### Calculated density and shortest interatomic distance of crystals of two elements

I calculated the density and shortest interatomic distance of 8 crystals of two elements with PBEsol, using the unnamed plane-wave code, and collect the results in the table below.

```
crystal	structure	density (g/cm³)	shortest distance (Å)
TiPt3	P6_3/mmc	17.7	2.754
PbS	zinc blende	5.7	2.833
MgI2	CdI2 type	4.9	2.878
Cr2N	P-31m	7.0	1.895
ZnO	Pm-3n	4.7	1.972
SnS2	rutile	4.3	2.518
CoP2	P2_1/c	5.3	2.177
TiRu	CsCl type	8.7	2.638
```

The calculated density is lowest for SnS2, with 4.3 g/cm³, and highest for TiPt3, with 17.7 g/cm³. The shortest interatomic distances and densities in the table do not vary together in any evident manner.